SIESTA calculations at the vdW-DF-cx level supplied the band gaps of the 7 crystals of four elements collected here. All geometries had first been relaxed with r2SCAN, a different method from the one used here. No calculation is behind the mean atomic mass. The formula of each crystal determines it.

| crystal | band gap (eV) | mean atomic mass (u) |
|---|---|---|
| BaHf2SnO6 (Pmm2) | 3.192 | 70.90 |
| Ti2CoIrSb2 (P-4m2) | 0.890 | 98.40 |
| Al2GaIn2N5 (I-4m2) | 1.106 | 42.34 |
| Al2In2BN5 (I-4m2) | 1.180 | 36.44 |
| ZrTiNb4Si12 (P2) | 0.000 | 47.10 |
| BaHf2PbO6 (Pmm2) | 3.496 | 79.75 |
| V3WSi2Ge2 (Pm) | 0.000 | 67.26 |

As far as this table goes, mean atomic mass and band gap appear unrelated.